### Ionisation energy, band gap and electron affinity of films that contain silicon

The table below lists the ionisation energy, band gap and electron affinity of 6 films that contain silicon, all calculated with r2SCAN in the unnamed plane-wave code.

| crystal | crystal structure | film | ionisation energy (eV) | band gap (eV) | electron affinity (eV) |
|---|---|---|---|---|---|
| Si2GeSn(11-20) | R3m | 10.2 Å, H-capped | 4.608 | 1.15 | 3.457 |
| Si3Sn(010) | Fmm2 | 4.8 Å, H-capped | 5.140 | 1.30 | 3.842 |
| SiGe(11-20) | P3m1 | 7.9 Å, H-capped | 4.698 | 1.46 | 3.239 |
| Cu2SiS3(100) | Cmc2_1 | 5.4 Å | 5.270 | 1.69 | 3.578 |
| SiC(10-10) | P6_3mc | 10.7 Å, H-capped | 5.174 | 2.95 | 2.221 |
| SiO2(110) | rutile | 14.8 Å | 8.242 | 4.78 | 3.462 |

In most of the table, the ionisation energy grows with the band gap, so that a larger band gap tends to come with a higher ionisation energy. One exception: SiGe(11-20) has a larger band gap than Si3Sn(010) (1.46 eV against 1.30 eV), while its ionisation energy is lower (4.698 eV against 5.140 eV). The band gap ranges from 1.15 eV for Si2GeSn(11-20) up to 4.78 eV for SiO2(110).